This table gives the density of states near the Fermi level and work function of 7 single layers. The figures were calculated, using vdW-DF-cx within SIESTA. Note for reference: the atomic positions and cells were relaxed with PBE+D3(BJ) before these calculations were run.

| crystal | DOS within 0.2 eV of the Fermi level (states/eV per atom) | work function (eV) |
|---|---|---|
| Ta2PdSe6 | 0.13 | 5.269 |
| WMoTe4 | 0.19 | 4.484 |
| WMo3Te7Se | 0.28 | 4.490 |
| CuTe | 0.31 | 4.411 |
| PdBi2 | 0.39 | 3.623 |
| ReMoS4 | 0.51 | 4.554 |
| Ta2WS6 | 0.55 | 6.083 |

- In this table there is no clear relation between the work function and the density of states near the Fermi level.
- The work function hardly separates WMo3Te7Se (4.490 eV) from ReMoS4 (4.554 eV). The density of states near the Fermi level, by contrast, does: 0.28 states/eV per atom against 0.51 states/eV per atom.
- For the work function, the extremes are Ta2WS6 (6.083 eV) and PdBi2 (3.623 eV), the former being the largest and the latter the smallest.